# Crystals of space group C222 that contain tungsten compared by mean nearest-neighbour distance and lattice parameter c

Here we compare mean nearest-neighbour distance and lattice parameter c for 9 crystals of space group C222 that contain tungsten. The values come from calculations with PBE, run in CP2K.

| crystal | mean nearest-neighbour distance (Å) | c (Å) |
|---|---|---|
| Ti2WMoSi8 | 2.51 | 4.6892 |
| Hf2WMoSi8 | 2.54 | 4.8208 |
| Zr2WMoSi8 | 2.56 | 4.8504 |
| TiV2WGe8 | 2.60 | 4.9618 |
| WGe2O6 | 1.79 | 5.3900 |
| Ta2WSi6 | 2.56 | 6.5571 |
| WMo2Si6 | 2.57 | 6.6174 |
| Al4Pt2W3 | 2.65 | 6.8480 |
| Ti2Al4W3 | 2.68 | 6.9030 |

Compare the two ends. Ti2Al4W3 shows the largest lattice parameter c, 6.9030 Å. Ti2WMoSi8 shows the smallest lattice parameter c, 4.6892 Å. There is a tendency here. Crystals with a larger lattice parameter c mostly show a larger mean nearest-neighbour distance too.

WGe2O6 goes against this. Its lattice parameter c is larger than that of Hf2WMoSi8, 5.3900 Å against 4.8208 Å. Yet its mean nearest-neighbour distance is smaller: 1.79 Å against 2.54 Å. Split the table in two. The 4 crystals that contain molybdenum average 5.2444 Å in lattice parameter c, the others 6.1320 Å.